**Minimum direct gap, volume per atom and density for a set of crystals of space group P-3m1 that contain sulfur**

For 18 crystals of space group P-3m1 that contain sulfur, the minimum direct gap, volume per atom and density were calculated with r2SCAN+rVV10 using VASP. The results are given below. Unlike the other columns, the mean atomic mass follows directly from the formula. These calculations do not establish whether all of the crystals can be made. Some of them exist only on paper.

| crystal | minimum direct gap (eV) | volume per atom (Å³) | density (g/cm³) | mean atomic mass (u) |
|---|---|---|---|---|
| GeBi4Te6S | 0.6 | 32.3 | 7.316 | 142 |
| GeSb4Te6S | 0.3 | 30.6 | 6.147 | 113 |
| HfPtSe2S2 | 1.3 | 22.4 | 7.370 | 99 |
| MgPb2SeS2 | 1.2 | 24.1 | 6.670 | 97 |
| Sc4GeTe6S | 0.9 | 27.9 | 5.199 | 88 |
| ZrPtSe2S2 | 1.0 | 22.5 | 6.258 | 85 |
| HfPtS4 | 1.6 | 20.6 | 6.742 | 84 |
| ZrHfSe2S2 | 1.0 | 24.0 | 5.673 | 82 |
| PtSnS4 | 1.8 | 21.0 | 5.839 | 74 |
| Zr2As2S | 1.0 | 23.3 | 5.189 | 73 |
| MoSeS | 1.6 | 19.4 | 5.920 | 69 |
| Sb2S3 | 0.6 | 24.6 | 4.580 | 68 |
| CaAg2S2 | 1.2 | 20.4 | 5.200 | 64 |
| Ge2Sb2S5 | 0.5 | 22.1 | 4.576 | 61 |
| CdZnS2 | 1.8 | 21.8 | 4.611 | 60 |
| In2Ge2S5 | 0.9 | 21.2 | 4.666 | 59 |
| Zr2SN2 | 1.9 | 14.5 | 5.550 | 49 |
| BeS | 5.2 | 15.8 | 2.157 | 21 |

The volume per atom ranges from 14.5 Å³ for Zr2SN2 to 32.3 Å³ for GeBi4Te6S. The minimum direct gap is mostly smaller where the volume per atom is larger, though not in every case. MgPb2SeS2 and Ge2Sb2S5 run against this tendency: MgPb2SeS2 has the larger volume per atom (24.1 Å³ against 22.1 Å³), yet its minimum direct gap is larger (1.2 eV against 0.5 eV). One more deviation occurs between CdZnS2 and CaAg2S2. Despite the larger volume per atom of CdZnS2 (21.8 Å³, compared with 20.4 Å³ for CaAg2S2), its minimum direct gap is larger: 1.8 eV against 1.2 eV. The 3 crystals that contain tellurium have a mean volume per atom of 30.3 Å³, the others one of 21.2 Å³.